**A table of crystals that contain zirconium with their mean nearest-neighbour distance and formation energy**

Calculations with HSE06 in VASP supply the mean nearest-neighbour distance and formation energy of 17 crystals that contain zirconium, and these values make up the table below.

```
crystal        structure  mean nearest-neighbour distance (Å)  formation energy (eV/atom)
Zr2HfTiO8           C222                                 2.00                      -3.554
SrZrO3            I4/mcm                                 2.19                      -3.460
Zr2TiSnO8           C222                                 2.00                      -3.025
Ba2ZrSnO6          Fm-3m                                 2.24                      -2.914
Sr2ZrSnO6         P4/mmm                                 2.20                      -2.862
ZrSnO4              Pmm2                                 2.07                      -2.648
ZrSnO4            I4_1md                                 2.07                      -2.636
ZrZnO3            I4/mcm                                 2.10                      -2.354
Zr2HfTiS4O4           C2                                 2.09                      -2.324
ZrSn3O8             Immm                                 2.06                      -2.181
Zr2HfTiS6O2           C2                                 2.19                      -1.807
ZrS            NiAs type                                 2.63                      -1.727
ZrS               P4/nmm                                 2.61                      -1.609
ZrS            rock salt                                 2.59                      -1.489
ZrS             wurtzite                                 2.48                      -1.210
ZrS          zinc blende                                 2.47                      -1.023
MgZrAlIr           F-43m                                 2.77                      -0.806
```

A general tendency may be observed here: the larger the mean nearest-neighbour distance, the higher, as a rule, the formation energy. One exception is Ba2ZrSnO6. Its mean nearest-neighbour distance of 2.24 Å exceeds the 2.06 Å of ZrSn3O8, while its formation energy, at -2.914 eV/atom, is lower than that of ZrSn3O8, at -2.181 eV/atom.